For 9 point defects in crystals that contain nitrogen, we calculated the defect formation energy, maximum shift of a host atom and outward shift of the neighbours with PBEsol, using VASP 6.6.1, and collect the results here.

```
crystal      crystal structure                                                                         defect  defect formation energy (eV)  max. shift of a host atom (Å)  mean outward shift of neighbours (Å)
Si3Ge3N8                  Imm2                                     Si vacancy (6-fold site), cell of 27 atoms                           8.8                          0.665                                  0.39
Hf4C3N                   Pm-3m                                                    N vacancy, cell of 31 atoms                           4.2                          0.081                                  0.08
B2PN                        Cm                                      P vacancy (site 2 of 3), cell of 35 atoms                           2.6                          0.422                                 -0.18
Sc2AlIn2N5                C2/m                            N vacancy (next to 2 In and 4 Sc), cell of 29 atoms                           2.5                          0.158                                 -0.01
TiWN2                     Pmm2                                                    W vacancy, cell of 31 atoms                           2.4                          0.138                                  0.10
Al4Ga2As3N3               P3m1                              As-on-N antisite (next to 4 Al), cell of 36 atoms                           1.1                          0.538                                  0.42
Ga2AsN                     R3m                                                    N vacancy, cell of 27 atoms                           0.0                          1.537                                 -0.22
ZrHfTiN3                  P3m1  Zr-on-Ti antisite, +1.5% biaxial strain in the (0001) plane, cell of 24 atoms                          -0.1                          0.057                                  0.05
Sc3Al2InN6                  C2                              Sc-on-Al antisite (site 2 of 2), cell of 36 atoms                          -1.5                          0.079                                  0.08
```

In this table, outward shift of the neighbours and defect formation energy show no clear relation. The largest outward shift of the neighbours in the table belongs to the As-on-N antisite in Al4Ga2As3N3 (0.42 Å), the smallest to the N vacancy in Ga2AsN (-0.22 Å). All defects are taken as neutral. Their energies refer to atoms exchanged with the pure elements.